Films with (010) faces: band gap and surface energy

This table gives calculated values of the band gap and surface energy for 14 films with (010) faces. The calculations used r2SCAN as implemented in VASP 6.6.1.

```json
[
  {"crystal": "Na3PN2O6(010)", "crystal structure": "Imm2", "film": "5.2 Å", "band gap (eV)": 2.9, "surface energy (J/m²)": 0.28},
  {"crystal": "TlAgSe(010)", "crystal structure": "Pnma", "film": "9.2 Å", "band gap (eV)": 1.5, "surface energy (J/m²)": 0.28},
  {"crystal": "InAgS2(010)", "crystal structure": "Pna2_1", "film": "16.3 Å", "band gap (eV)": 1.3, "surface energy (J/m²)": 0.41},
  {"crystal": "MgCd2C3N6(010)", "crystal structure": "C2/m", "film": "15.5 Å", "band gap (eV)": 2.6, "surface energy (J/m²)": 0.61},
  {"crystal": "Ag2PdO2(010)", "crystal structure": "Immm", "film": "9.0 Å", "band gap (eV)": 0.0, "surface energy (J/m²)": 0.93},
  {"crystal": "FeAsSe(010)", "crystal structure": "P2_1/c", "film": "8.7 Å", "band gap (eV)": 0.0, "surface energy (J/m²)": 1.11},
  {"crystal": "RuPSe(010)", "crystal structure": "P2_1/c", "film": "8.9 Å", "band gap (eV)": 0.0, "surface energy (J/m²)": 1.25},
  {"crystal": "AlCuAg2(010)", "crystal structure": "Cm", "film": "7.4 Å", "band gap (eV)": 0.0, "surface energy (J/m²)": 1.31},
  {"crystal": "TaNb3O8(010)", "crystal structure": "Cmmm", "film": "3.5 Å", "band gap (eV)": 0.0, "surface energy (J/m²)": 1.36},
  {"crystal": "TiCoSi4(010)", "crystal structure": "Amm2", "film": "3.5 Å", "band gap (eV)": 0.0, "surface energy (J/m²)": 1.43},
  {"crystal": "TiMo3N2(010)", "crystal structure": "Imm2", "film": "6.3 Å", "band gap (eV)": 0.0, "surface energy (J/m²)": 2.00},
  {"crystal": "CN(010)", "crystal structure": "Pnnm", "film": "13.2 Å", "band gap (eV)": 0.0, "surface energy (J/m²)": 2.24},
  {"crystal": "TiMo(010)", "crystal structure": "Cmmm", "film": "4.6 Å", "band gap (eV)": 0.0, "surface energy (J/m²)": 2.41},
  {"crystal": "HfCoNiSi2(010)", "crystal structure": "C2/m", "film": "5.5 Å", "band gap (eV)": 0.0, "surface energy (J/m²)": 2.58}
]
```

The 3 crystals that contain titanium have a mean surface energy of 1.95 J/m², compared with 1.12 J/m² for the others. There is a tendency for the surface energy to be lower where the band gap is larger. One counterexample is MgCd2C3N6(010), whose band gap of 2.6 eV is larger than that of TlAgSe(010) (1.5 eV), although its surface energy, 0.61 J/m², is higher than the 0.28 J/m² of TlAgSe(010).